For 7 crystals that contain antimony, the mean nearest-neighbour distance, formation energy and density listed here come from calculations with PBEsol, carried out in VASP. The mean atomic mass listed in the table is not a result of the calculations. It follows directly from the chemical formula.

```json
[
  {"crystal": "Li3SbS3", "structure": "R-3", "mean nearest-neighbour distance (Å)": 2.466, "formation energy (eV/atom)": -0.942, "mean atomic mass (u)": 34.11, "density (g/cm³)": 2.900},
  {"crystal": "Al6GaSbN8", "structure": "Pm", "mean nearest-neighbour distance (Å)": 1.909, "formation energy (eV/atom)": -1.019, "mean atomic mass (u)": 29.09, "density (g/cm³)": 4.263},
  {"crystal": "Zn2SiGeSb4", "structure": "I-4", "mean nearest-neighbour distance (Å)": 2.608, "formation energy (eV/atom)": 0.044, "mean atomic mass (u)": 89.81, "density (g/cm³)": 5.395},
  {"crystal": "Ga3In3Sb3As2P", "structure": "Pm", "mean nearest-neighbour distance (Å)": 2.532, "formation energy (eV/atom)": -0.135, "mean atomic mass (u)": 91.64, "density (g/cm³)": 5.454},
  {"crystal": "Ga3In3Sb4As2", "structure": "Cm", "mean nearest-neighbour distance (Å)": 2.601, "formation energy (eV/atom)": -0.107, "mean atomic mass (u)": 99.21, "density (g/cm³)": 5.601},
  {"crystal": "LiAuSb", "structure": "P4_222", "mean nearest-neighbour distance (Å)": 2.765, "formation energy (eV/atom)": -0.211, "mean atomic mass (u)": 108.56, "density (g/cm³)": 8.206},
  {"crystal": "Au12Sn3Sb", "structure": "Pmm2", "mean nearest-neighbour distance (Å)": 2.900, "formation energy (eV/atom)": -0.052, "mean atomic mass (u)": 177.60, "density (g/cm³)": 15.890}
]
```

At one end of the range stands Au12Sn3Sb, whose mean nearest-neighbour distance of 2.900 Å is the largest here. At the other end is Al6GaSbN8, with 1.909 Å. As a rule, crystals with a larger mean nearest-neighbour distance here also have a higher mean atomic mass, though the pattern is not without exceptions. Not every crystal follows suit. Although Zn2SiGeSb4 exceeds Ga3In3Sb3As2P in mean nearest-neighbour distance, with 2.608 Å against 2.532 Å, its mean atomic mass of 89.81 u is lower than that of Ga3In3Sb3As2P, which is 91.64 u.

These calculations say nothing about whether each crystal can be made in practice, and a few of them have so far existed only on paper.